Here are refractive index and minimum direct gap of 10 crystals of space group P6_3/mmc. Every number comes from an LDA calculation in the unnamed code.

| crystal | long-wavelength refractive index | minimum direct gap (eV) |
|---|---|---|
| ScAlO3 | 2.021 | 4.6 |
| GaAgO2 | 2.523 | 2.1 |
| WSe2 | 3.591 | 1.6 |
| ScInO3 | 2.162 | 2.5 |
| AlInO3 | 1.982 | 2.8 |
| GaInO3 | 2.116 | 2.0 |
| Zr2SN2 | 3.133 | 1.6 |
| AlCuS2 | 2.685 | 1.4 |
| GaCuO2 | 2.447 | 1.9 |
| LiGaO2 | 1.887 | 3.1 |

The minimum direct gap of ScAlO3 is the largest in the set (4.6 eV), and that of AlCuS2 is the smallest (1.4 eV). Refractive index and minimum direct gap run against each other here: a higher refractive index mostly comes with a smaller minimum direct gap. WSe2 and AlCuS2 do not fit the tendency. The refractive index of WSe2 is higher (3.591 against 2.685), while its minimum direct gap is larger (1.6 eV against 1.4 eV). For the 7 entries that contain oxygen, the average minimum direct gap comes to 2.7 eV, and for the remainder to 1.5 eV. The refractive index of ScAlO3 (2.021) is close to that of AlInO3 (1.982). Their minimum direct gap values, 4.6 eV and 2.8 eV, are not.